# Computed Debye temperature, elastic constant C33 and maximum zone-centre phonon frequency without LO shift of crystals that contain indium

This table lists the Debye temperature, elastic constant C33 and maximum zone-centre phonon frequency without LO shift of 8 crystals that contain indium, as calculated with PBEsol in GPAW.

| crystal | structure | elastic Debye temperature (K) | C33 (GPa) | max. phonon at Γ, no LO shift (cm⁻¹) |
|---|---|---|---|---|
| InAlN2 | P3m1 | 516.24 | 311.49 | 707 |
| InBSb2 | P-4m2 | 241.96 | 109.87 | 490 |
| Ga4InAs5 | I-4 | 307.08 | 103.07 | 264 |
| Cs2GaInSe4 | I-42m | 158.94 | 82.45 | 249 |
| K2GaInSe4 | I-42m | 199.41 | 80.61 | 255 |
| In3SbP2 | I-4m2 | 248.72 | 80.54 | 303 |
| Rb2GaInSe4 | I-42m | 177.83 | 77.03 | 253 |
| In2SbAs | P-4m2 | 209.93 | 69.41 | 199 |

The table shows a tendency for a higher elastic constant C33 to go along with a higher maximum zone-centre phonon frequency without LO shift. Cs2GaInSe4 and In3SbP2 go against this tendency. The elastic constant C33 of Cs2GaInSe4 is higher (82.45 GPa against 80.54 GPa), but its maximum zone-centre phonon frequency without LO shift is lower (249 cm⁻¹ against 303 cm⁻¹). Elastic constant C33 follows no single direction along K2GaInSe4 80.61 GPa, Rb2GaInSe4 77.03 GPa, Cs2GaInSe4 82.45 GPa, where one element moves down its group.